Calculated electron affinity, band gap and ionisation energy of films with (11-20) faces that contain tin

Here we compare 7 films with (11-20) faces that contain tin. For each one the table gives the electron affinity, band gap and ionisation energy. The values come from HSEsol calculations in VASP 6.6.1. All structures are first relaxed with PBEsol. Only then do we compute the values.

| crystal | crystal structure | film | electron affinity (eV) | band gap (eV) | ionisation energy (eV) |
|---|---|---|---|---|---|
| SnPbSeS(11-20) | R3m | 8.4 Å | 3.422 | 1.4 | 4.81 |
| SnPbTeSe(11-20) | R3m | 8.7 Å | 3.764 | 1.1 | 4.90 |
| SnPbSe2(11-20) | R-3m | 8.5 Å | 3.675 | 1.2 | 4.91 |
| SiGeSn2(11-20) | R3m | 6.4 Å, H-capped | 3.284 | 1.8 | 5.07 |
| Sn2TeSe(11-20) | R-3m | 4.3 Å | 3.556 | 1.6 | 5.14 |
| Si5Sn(11-20) | P3m1 | 5.9 Å, H-capped | 3.212 | 2.1 | 5.28 |
| Si3Sn(11-20) | R3m | 4.0 Å, H-capped | 2.807 | 2.7 | 5.51 |

At the top of the band gap scale stands Si3Sn(11-20), with 2.7 eV. At the bottom stands SnPbTeSe(11-20), with 1.1 eV. The table shows a trend. The band gap is usually smaller in crystals whose electron affinity is larger. SnPbSeS(11-20) has an electron affinity of 3.422 eV and a band gap of 1.4 eV. Sn2TeSe(11-20) has a larger electron affinity, 3.556 eV. Its band gap, 1.6 eV, is nonetheless larger. This pair goes against the trend. Group the crystals. Those that contain selenium (4 of them) average 1.3 eV in band gap. The remaining ones average 2.2 eV.